**Table of minimum direct gaps for crystals that contain yttrium**

For this report I calculated the minimum direct gaps of 12 crystals that contain yttrium with PBEsol, using VASP, and the results are collected in the table. For the geometry of each crystal I used structures relaxed earlier with PBE. The column with the mean atomic mass only depends on the formula, so it is not a calculated result.

```
crystal   structure  minimum direct gap (eV)  mean atomic mass (u)
YScTa2O8         C2                    3.873                  52.0
YSc4GaN6         C2                    1.257                  35.2
Lu2YN3         Immm                    0.633                  80.1
YAl2InN4      P-42m                    1.735                  39.2
Y2In3BN6         Cm                    0.449                  51.4
Y2ScAlN4      P-42m                    0.830                  38.2
YClO         P4/nmm                    4.998                  46.8
LuY3O6           R3                    4.345                  53.8
YScAl2O6     P4/mmm                    2.475                  28.4
Y2O3           R-3c                    4.505                  45.2
LaYTa2O8         C2                    4.156                  59.8
LuYTa2O8         C2                    4.193                  62.8
```

- The minimum direct gap ranges from 0.449 eV for Y2In3BN6 to 4.998 eV for YClO.
- For these crystals, knowing the minimum direct gap does not tell me much about the mean atomic mass.
- For the 7 crystals that contain oxygen, I got a mean minimum direct gap of 4.078 eV, compared with 0.981 eV for all other crystals in the table.